## Computed mean nearest-neighbour distance and density of crystals of three elements

For 17 crystals of three elements, we calculated the mean nearest-neighbour distance and density with PBEsol, using VASP 6.6.1. The results are collected in the table. Unlike the other columns, the mean atomic mass comes straight from the formula and not from the calculations.

| crystal | mean nearest-neighbour distance (Å) | density (g/cm³) | mean atomic mass (u) |
|---|---|---|---|
| Hf4Ni7Ge6 (Im-3m) | 2.51 | 10.89 | 91.80 |
| CuPtSn2 (P-3m1) | 2.66 | 10.71 | 124.01 |
| MgPt3O6 (Cmmm) | 2.01 | 10.52 | 70.55 |
| Ag2AuSn3 (Fmm2) | 2.84 | 10.05 | 128.14 |
| NbAl2Pt (Pmc2_1) | 2.71 | 9.12 | 85.49 |
| TaVS2 (R-3m) | 2.46 | 8.65 | 74.00 |
| ZrHfO4 (Pban) | 2.06 | 8.44 | 55.62 |
| Ti4BeRu3 (Im-3m) | 2.62 | 7.56 | 62.96 |
| TaNb5P6 (Amm2) | 2.52 | 7.39 | 69.28 |
| Al2Co3Ni (Amm2) | 2.42 | 7.16 | 48.24 |
| In2CdO4 (spinel) | 2.19 | 6.91 | 58.01 |
| ZrTiAs2 (P-6m2) | 2.59 | 6.54 | 72.23 |
| RbSbO3 (cubic perovskite) | 2.19 | 6.44 | 51.05 |
| PtSnS4 (P2/m) | 2.41 | 6.16 | 73.67 |
| LiInO2 (I4_1/amd) | 2.17 | 5.85 | 38.44 |
| Ga3PN2 (Cmc2_1) | 2.03 | 5.38 | 44.69 |
| Na9SbP2 (Immm) | 3.01 | 2.41 | 32.55 |

If you compare the density and the mean atomic mass column, you will see that a higher density mostly goes with a higher mean atomic mass. Not every pair fits. Take ZrHfO4 (density 8.44 g/cm³, mean atomic mass 55.62 u) and PtSnS4 (density 6.16 g/cm³, mean atomic mass 73.67 u): ZrHfO4 has the higher density, yet its mean atomic mass is lower. Why is PtSnS4 less dense than ZrHfO4 when its atoms are heavier? They take up more room: 19.9 Å³ per atom for PtSnS4 and 10.9 Å³ for ZrHfO4. With density equal to mean atomic mass over volume per atom, this accounts for the difference. The tendency is broken once more by MgPt3O6 and TaVS2. Although the density of MgPt3O6 is higher (10.52 g/cm³ against 8.65 g/cm³), the mean atomic mass of MgPt3O6 is lower, with 70.55 u against 74.00 u. TaVS2 is less dense than MgPt3O6 although its atoms are heavier. The reason is that they take up more room, 14.2 Å³ per atom against 11.1 Å³, and density is the mean atomic mass divided by the volume per atom. If you split the table into the 3 crystals that contain phosphorus and the rest, the mean density is 5.06 g/cm³ for the first group and 8.21 g/cm³ for the second.